Calculated formation energy, transverse speed of sound and elastic constant C13 of crystals that contain ruthenium

For 13 crystals that contain ruthenium, the formation energy, transverse speed of sound and elastic constant C13 given here were calculated with MACE-MPA-0, using MACE 0.3.16.

```
crystal	formation energy (eV/atom)	transverse speed of sound (km/s)	C13 (GPa)
TiIrRuW (P4mm)	-0.222	1.969	210
NiRu2 (I4/mmm)	0.135	3.450	189
FeRu (P4/nmm)	0.126	3.482	180
CoIrRu2 (P3m1)	0.039	3.468	171
Co2NiRu (P4/mmm)	0.150	3.450	167
Co2PdRu2Si10 (R3m)	-0.337	2.080	152
PtRu5 (P-3m1)	0.088	3.693	145
CaRu2PbO6 (P4/mmm)	-1.420	2.495	144
CuRu (P3m1)	0.222	2.824	123
Co2NiRu (P-6m2)	0.129	3.341	118
TiAl2Ru3 (P4/mmm)	-0.728	3.822	104
Sr3Zr2RuO9 (P4/mmm)	-2.857	3.813	84
CaRu2O6 (P-31m)	-1.567	2.521	41
```

TiAl2Ru3 shows the highest transverse speed of sound in the table (3.822 km/s), while the lowest belongs to TiIrRuW (1.969 km/s). The transverse speed of sound does not follow the elastic constant C13 in any clear way here. PtRu5 and CaRu2PbO6 differ little in elastic constant C13 (145 GPa and 144 GPa) but clearly in transverse speed of sound (3.693 km/s and 2.495 km/s).